**Crystals that contain gallium: effective electron mass, volume per atom and band gap**

Below are the effective electron mass, volume per atom and band gap of 10 crystals that contain gallium. All values were calculated with PBEsol using VASP.

```
crystal        structure  electron mass (mₑ)  volume per atom (Å³)  band gap (eV)
Sc4AlGa3O12           R3               0.527                10.521            4.0
AlGa3Cu4O8          C2/m               0.505                10.692            1.2
NaGaSiGeO6            C2               0.375                11.036            3.5
AlGaCu2O4             Pc               0.707                11.294            0.3
AlGa2AsN4             Pm               0.433                11.799            0.4
YGaN2           I4_1/amd               0.407                12.255            1.5
Al2Ga3InAs2N4         P1               0.124                14.732            1.2
Zn2GaAgS4          I-42m               0.154                20.052            1.5
ScAl3Ga4P8          Fmm2               0.432                20.891            1.5
Ga8SbAs6P           Pmm2               0.026                23.014            0.3
```

Where the volume per atom is larger, the effective electron mass is usually smaller. AlGaCu2O4 and AlGa3Cu4O8 go against this. The volume per atom of AlGaCu2O4 is larger (11.294 Å³ versus 10.692 Å³), but its effective electron mass, 0.707 mₑ, is larger than the 0.505 mₑ of AlGa3Cu4O8. NaGaSiGeO6 and AlGa2AsN4 break the tendency too, since AlGa2AsN4 reaches the larger volume per atom (11.799 Å³ against 11.036 Å³) but ends up with the larger effective electron mass (0.433 mₑ against 0.375 mₑ).

As usual for PBEsol, the band gaps here are likely smaller than what is measured.